# Change in volume per atom, distance to the site's neighbours and substitution energy, computed for indium-doped crystals that contain antimony

So what's in the table: 8 indium-doped crystals that contain antimony, with change in volume per atom, distance to the site's neighbours and substitution energy for each, worked out using PET-OMAD-S in UPET 0.3.1.

| crystal | crystal structure | defect | change in volume (%) | mean distance to neighbours (Å) | substitution energy (eV) |
|---|---|---|---|---|---|
| CaGaAgSb2 | P3m1 | In-doped, cell of 30 atoms | −0.35 | 3.4866 | 2.2 |
| La2Zn2SbAsO2 | P4mm | In-doped, cell of 32 atoms | 2.20 | 2.9666 | 0.8 |
| LiZnSb | P6_3mc | In-doped, cell of 24 atoms | 3.04 | 2.9180 | 0.5 |
| PtBiSb | R3 | In-doped, cell of 24 atoms | 0.13 | 2.7687 | 0.5 |
| Al2SbAs | P-4m2 | In-doped, cell of 32 atoms | 1.14 | 2.7028 | 0.3 |
| AlGa3Sb4 | P-43m | In-doped, cell of 32 atoms | 1.13 | 2.7831 | 0.2 |
| Al2Ga5Sb7 | Imm2 | In-doped, cell of 28 atoms | 1.40 | 2.7889 | 0.2 |
| Na2LiSbO4 | P-6m2 | In-doped, −1% biaxial strain in the (0001) plane, cell of 32 atoms | 3.23 | 2.0579 | −0.8 |

The highest substitution energy in the table belongs to In-doped CaGaAgSb2, at 2.2 eV, and the lowest to In-doped Na2LiSbO4, at −0.8 eV. There's a general trend here: the larger the distance to the site's neighbours, the higher the substitution energy, more or less. It doesn't hold for In-doped Al2Ga5Sb7 compared with In-doped PtBiSb. Its distance to the site's neighbours is larger (2.7889 Å against 2.7687 Å), yet its substitution energy, at 0.2 eV, is lower than that of In-doped PtBiSb, at 0.5 eV. All defects are taken as neutral. Their energies refer to exchanging atoms with the pure elements.